# Crystals of two elements compared by densities

For 15 crystals of two elements we calculated the densities with LDA, using SIESTA. The results are collected in the table below. The mean atomic mass follows from the formula, so it does not depend on the method used.

```
crystal             mean atomic mass (u)  density (g/cm³)
PbTe (Cmcm)                        167.4             8.60
Ag3Pd (Cu3Au type)                 107.5            11.47
LiIn7 (P-6m2)                      101.3             7.15
CuTe (P6_3mc)                       95.6             6.58
PtS2 (Pa-3)                         86.4             8.81
YGe (Cmcm)                          80.8             6.22
Zr3O (R-3c)                         72.4             7.03
HfO2 (CdI2 type)                    70.2             8.79
SiGe2 (I-4m2)                       57.8             4.43
Si3Ge5 (P1)                         55.9             4.74
VCr (P4/nmm)                        51.5             7.32
FeSi (P2_13)                        42.0             6.64
TiS2 (P6_3/mmc)                     37.3             3.50
KCl (CsCl type)                     37.3             2.55
AlP (NiAs type)                     29.0             3.06
```

Sorting by density and by mean atomic mass gives broadly similar orders, since crystals with a higher density tend to have a higher mean atomic mass. A counterexample: VCr (density 7.32 g/cm³, mean atomic mass 51.5 u) and YGe (density 6.22 g/cm³, mean atomic mass 80.8 u). The density of VCr is higher, yet its mean atomic mass is lower. The heavier atoms of YGe would by themselves raise its density relative to VCr. This is outweighed by the room they take up: 21.56 Å³ per atom for YGe, 11.67 Å³ for VCr. That is why YGe ends up less dense. Of the crystals listed, Ag3Pd has the highest density (11.47 g/cm³) and KCl has the lowest density (2.55 g/cm³).